# Band gap and ionisation energy of films with (110) faces

Listed here are 14 films with (110) faces together with their band gap and ionisation energy. The values were computed with LDA in Quantum ESPRESSO 7.5. Structural relaxation had been carried out earlier with PBE, not with the method of these calculations.

```
crystal        crystal structure                     film  band gap (eV)  ionisation energy (eV)
LaH3(110)                  Fm-3m                    7.9 Å          0.913                    3.13
SrH2(110)               fluorite                   10.4 Å          1.061                    3.37
MgO(110)               rock salt                    9.0 Å          2.029                    5.03
PbSe(110)              rock salt                    4.4 Å          1.462                    5.06
InP(110)             zinc blende                    6.3 Å          0.616                    5.41
CdTe(110)            zinc blende                   11.7 Å          1.079                    5.46
CsRbI2(110)                    –  11 Å, Rb at the surface          3.131                    5.50
CsKI2(110)                     –   11 Å, K at the surface          3.084                    5.61
InN(110)             zinc blende                    3.6 Å          1.098                    5.81
Al3PN2(110)               Cmc2_1                   10.1 Å          2.095                    5.84
CsTlI2(110)                    –  11 Å, Tl at the surface          2.645                    6.03
SiO2(110)                 C222_1                   13.2 Å          1.514                    6.81
Sc2Si2O7(110)               C2/m                   10.3 Å          3.974                    7.50
TaAlO4(110)                 C2/m                    7.2 Å          3.921                    7.55
```

The highest ionisation energy in the table is that of TaAlO4(110), at 7.55 eV, and the lowest is that of LaH3(110), at 3.13 eV. In general, the ionisation energy is higher where the band gap is larger. One departure from this concerns CsRbI2(110) and SiO2(110). Although the band gap of CsRbI2(110) is larger, at 3.131 eV against 1.514 eV, its ionisation energy is lower, at 5.50 eV against 6.81 eV. MgO(110) and CdTe(110) form a further pair that does not follow the tendency. For MgO(110) the band gap is 2.029 eV and for CdTe(110) it is 1.079 eV, so the band gap of MgO(110) is larger. The ionisation energy of MgO(110), 5.03 eV, is still lower than that of CdTe(110), 5.46 eV. SrH2(110) and CdTe(110) have nearly the same band gap (1.061 eV and 1.079 eV) but clearly different values of ionisation energy (3.37 eV and 5.46 eV).